Point defects in crystals that contain lanthanum: maximum atomic spin moment and maximum shift of a host atom

The following table holds calculated values. It gives the maximum atomic spin moment and maximum shift of a host atom for 9 point defects in crystals that contain lanthanum. The calculations used PBE in VASP.

| crystal | crystal structure | defect | max. spin moment of an atom (μB) | max. shift of a host atom (Å) |
|---|---|---|---|---|
| LaScNb2O8 | I-4 | O interstitial, cell of 25 atoms | 0.68 | 0.29 |
| LaCr2BO6 | R32 | La vacancy, cell of 39 atoms | 2.81 | 0.50 |
| LaYNb2O8 | C2 | Nb interstitial, cell of 25 atoms | 0.34 | 0.28 |
| La2MnFeSi2 | P-4m2 | Mn vacancy, cell of 23 atoms | 2.47 | 0.30 |
| LaGdO3 | P3m1 | Li interstitial, +1% biaxial strain in the (0001) plane, cell of 31 atoms | 6.71 | 0.38 |
| LaMnSi | P4/nmm | La vacancy, cell of 23 atoms | 2.04 | 0.12 |
| LaGdH6 | R-3m | La-on-Gd antisite, cell of 32 atoms | 6.72 | 0.09 |
| LaTaO4 | P2_1/c | Ta vacancy, cell of 23 atoms | 0.33 | 1.37 |
| LaYAlGaO6 | R3 | Y vacancy, cell of 39 atoms | 0.29 | 0.29 |

In this table, the maximum atomic spin moment and the maximum shift of a host atom show no clear relation. No crystal in the table has a maximum shift of a host atom above that of the Ta vacancy in LaTaO4, which is 1.37 Å. None has a maximum shift of a host atom below that of the La-on-Gd antisite in LaGdH6, which is 0.09 Å. The mean maximum shift of a host atom is 0.52 Å for the 6 crystals that contain oxygen. It is 0.17 Å for all other crystals.